### Point defects in crystals that contain oxygen: maximum atomic spin moment and maximum gap near the Fermi level

The table lists the maximum atomic spin moment and maximum gap near the Fermi level of 8 point defects in crystals that contain oxygen, calculated with DD-RSH-CAM in the unnamed plane-wave code. Structural relaxation was done beforehand with HSE06, a different method from that of the calculations themselves.

```
crystal	crystal structure	defect	max. spin moment of an atom (μB)	max. gap near the Fermi level (eV)
Mg2V2O7	C2/m	O vacancy (2-fold site), cell of 32 atoms	0.806	5.60
MnNiHO3	Cmc2_1	Al-doped, cell of 24 atoms	3.602	4.79
SnO2	Pbcn	25% Mn	3.028	4.57
Nb2O5	C2/c	Pt-doped, cell of 28 atoms	0.814	3.82
ZrO2	P2_1/c	Ru-doped, cell of 24 atoms	1.370	3.81
Ba2SnO4	I4/mmm	Nb-doped, cell of 35 atoms	0.560	3.34
ZrSiO4	I4_1/amd	As-doped, cell of 48 atoms	0.341	3.21
PbTiO3	P4mm	Au-doped, cell of 40 atoms	0.795	2.40
```

The maximum gap near the Fermi level generally follows the maximum atomic spin moment. A larger maximum atomic spin moment usually comes with a larger maximum gap near the Fermi level, though not in every case. The trend does not hold everywhere. Compared with the O vacancy in Mg2V2O7, SnO2 with 25% Mn has a larger maximum atomic spin moment (3.028 μB against 0.806 μB), but its maximum gap near the Fermi level is smaller (4.57 eV against 5.60 eV). For the O vacancy in Mg2V2O7 the maximum atomic spin moment is 0.806 μB and for Pt-doped Nb2O5 it is 0.814 μB, almost the same. Their maximum gap near the Fermi level, at 5.60 eV and 3.82 eV, is clearly different. Among these crystals, the maximum gap near the Fermi level is largest for the O vacancy in Mg2V2O7 and smallest for Au-doped PbTiO3, at 5.60 eV and 2.40 eV respectively.